The formation energy, density and lattice parameter a of crystals of space group P4mm that contain nitrogen

The formation energy, density and lattice parameter a of 10 crystals of space group P4mm that contain nitrogen were calculated with PBE by means of VASP 6.6.1. The values are reported in the table below. No calculation enters the mean atomic mass, which is fixed by the formula of each crystal.

| crystal | formation energy (eV/atom) | density (g/cm³) | a (Å) | mean atomic mass (u) |
|---|---|---|---|---|
| Ba2ScVN4 | -1.0524 | 5.33 | 4.0012 | 53 |
| Y3In2BN6 | -0.4769 | 6.06 | 3.5169 | 49 |
| Y3AlIn2N6 | -0.8478 | 6.27 | 3.4037 | 51 |
| YSc2InN4 | -1.2623 | 5.66 | 3.3035 | 44 |
| YSc2GaN4 | -1.2906 | 5.17 | 3.2280 | 38 |
| ZrNbCN | -1.0810 | 7.41 | 3.2198 | 53 |
| YSc2AlN4 | -1.5020 | 4.55 | 3.2090 | 33 |
| ScTiN2 | -1.8065 | 4.78 | 3.0991 | 30 |
| Ta3Mo3N4 | -0.7340 | 12.54 | 3.0455 | 89 |
| TiNbCr2N2 | -0.9549 | 6.97 | 2.9938 | 45 |

The largest lattice parameter a in the table is found for Ba2ScVN4 (4.0012 Å), and the smallest lattice parameter a for TiNbCr2N2 (2.9938 Å). Within this set of crystals, the formation energy shows no evident dependence on the lattice parameter a. Volumes obtained with PBE are usually slightly larger than the measured ones, so the densities come out slightly too low.